# Crystals that contain sodium: densities of states near the Fermi level

For 6 crystals that contain sodium, densities of states near the Fermi level were computed with VASP at the revTPSS level and are collected below. Before the present calculations, each structure was relaxed with PBEsol. Mean atomic masses follow directly from the chemical formulae and were not computed.

| crystal | structure | mean atomic mass (u) | DOS within 0.2 eV of the Fermi level (states/eV per atom) |
|---|---|---|---|
| Na6SeC | P-6m2 | 28.6 | 0.20 |
| Na2ScBiSb | P4/nmm | 84.3 | 0.78 |
| NaLaTaFeO6 | F-43m | 49.5 | 0.38 |
| Na6ZnTl2 | C2/m | 68.0 | 0.41 |
| Na6ZnSn2 | C2/m | 49.0 | 0.10 |
| Na6CS | P-6m2 | 22.8 | 0.21 |

Where the mean atomic mass is higher, the density of states near the Fermi level is usually higher too. Compared with Na6CS, Na6ZnSn2 has a higher mean atomic mass (49.0 u versus 22.8 u) and yet a lower density of states near the Fermi level (0.10 states/eV per atom versus 0.21 states/eV per atom).